This table gathers mean nearest-neighbour distance and band gap for 14 sheets that contain indium. All of them came from PBEsol calculations run in SIESTA.

```
crystal	mean nearest-neighbour distance (Å)	band gap (eV)
InCl3	2.55	3.864
InI	3.20	2.061
InS	2.54	1.959
Ga2In2Se3S	2.53	1.802
GaInTeSe	2.64	1.727
InSe	2.67	1.646
InTe	2.82	1.637
LuInAsCl	2.78	1.607
In6Te3Se2S	2.69	1.537
In6Te3SeS2	2.66	1.502
In2TeS	2.64	1.421
Ga2In2TeS3	2.46	1.257
InSbTe2Se	2.94	0.567
InSbTe3	2.97	0.000
```

The mean nearest-neighbour distance ranged from 2.46 Å for Ga2In2TeS3 to 3.20 Å for InI. Across these crystals, the band gap and the mean nearest-neighbour distance appeared to vary independently.